### Computed layer spacing and mean nearest-neighbour distance for sheets that contain germanium

Calculations with r2SCAN+rVV10 in VASP 6.6.1 have now been completed for 17 sheets that contain germanium, and the table presents the resulting layer spacing and mean nearest-neighbour distance.

| crystal | form | layer spacing (Å) | mean nearest-neighbour distance (Å) |
|---|---|---|---|
| GeSnSeS | 2 layers | 11.1739 | 2.52 |
| InGeSbTe4 | 2 layers | 13.6748 | 2.95 |
| Ge2BiSb3Te8 | 2 layers | 14.2180 | 2.95 |
| Ge2BiSbSe5 | parallel, Se over Sb | 16.4991 | 2.80 |
| GeSb2Se4 | 2 layers | 13.2955 | 2.77 |
| Ge4TeSe3 | 2 layers | 5.5071 | 2.56 |
| Ge2Sb2S5 | 2 layers | 15.5522 | 2.67 |
| Ge2TeSe | 2 layers | 6.0580 | 2.63 |
| GeSnSb4Te8 | 2 layers | 13.9109 | 3.00 |
| GeSn2Se6 | 2 layers | 6.2573 | 2.61 |
| Ge5Sn3Se4S4 | 2 layers | 11.0433 | 2.50 |
| GeSb2Te3Se | 2 layers | 13.9627 | 2.90 |
| GeSe | 2 layers | 5.4945 | 2.54 |
| GeBi2Te4 | 2 layers | 14.0050 | 3.03 |
| Ge2Sb4Te5Se3 | 2 layers | 13.8604 | 2.89 |
| GeBi2Se4 | 2 layers | 13.4645 | 2.82 |
| GeSb2Te4 | 2 layers | 14.1589 | 2.97 |

Crystals with a larger mean nearest-neighbour distance tend to have a larger layer spacing as well, although the relation is not strict. This does not hold for InGeSbTe4 and Ge2Sb2S5. The mean nearest-neighbour distance is 2.95 Å for InGeSbTe4 and 2.67 Å for Ge2Sb2S5, while the layer spacing is 13.6748 Å and 15.5522 Å, so the layer spacing of InGeSbTe4 is smaller. A similar departure is observed when GeSnSb4Te8 is compared with Ge2BiSbSe5. The mean nearest-neighbour distance is larger for GeSnSb4Te8 (3.00 Å) than for Ge2BiSbSe5 (2.80 Å), whereas the layer spacing of GeSnSb4Te8 (13.9109 Å) is smaller than that of Ge2BiSbSe5 (16.4991 Å). The values of mean nearest-neighbour distance are bounded by those of GeBi2Te4 and Ge5Sn3Se4S4, at 3.03 Å and 2.50 Å respectively. Although the mean nearest-neighbour distance of GeSnSeS (2.52 Å) is close to that of GeSe (2.54 Å), their layer spacings differ markedly, at 11.1739 Å and 5.4945 Å.